For 7 crystals of space group Pm that contain silicon, density of states near the Fermi level and lattice parameter b were calculated with PBE, using SIESTA. The table gives the results.

\begin{tabular}{lrr}
\hline
crystal & DOS within 0.2 eV of the Fermi level (states/eV per atom) & b (Å) \\
\hline
Ta2PtWSi4 & 0.594 & 4.2127 \\
Ni3PdSi4 & 0.314 & 3.3533 \\
Zr3NiSi4 & 0.564 & 3.8100 \\
Pt5RuSiGe2 & 0.573 & 3.7464 \\
NiPt5SiGe2 & 0.256 & 3.5632 \\
Ti3WSi4 & 0.581 & 3.6884 \\
NiPdSiGe & 0.285 & 3.4159 \\
\hline
\end{tabular}

Ta2PtWSi4 has the highest density of states near the Fermi level in the table, 0.594 states/eV per atom. NiPt5SiGe2 has the lowest, 0.256 states/eV per atom. As a rule, where the lattice parameter b is larger, the density of states near the Fermi level is higher too.

Against the trend, Zr3NiSi4 has a larger lattice parameter b than Ti3WSi4, 3.8100 Å against 3.6884 Å, and a density of states near the Fermi level that is lower, 0.564 states/eV per atom against 0.581 states/eV per atom. Likewise, NiPt5SiGe2 does not follow the rule when set against Ni3PdSi4. Its lattice parameter b is larger (3.5632 Å against 3.3533 Å), but its density of states near the Fermi level is lower (0.256 states/eV per atom against 0.314 states/eV per atom). Mean density of states near the Fermi level: 0.355 states/eV per atom for the 4 crystals that contain nickel, 0.583 states/eV per atom for the others.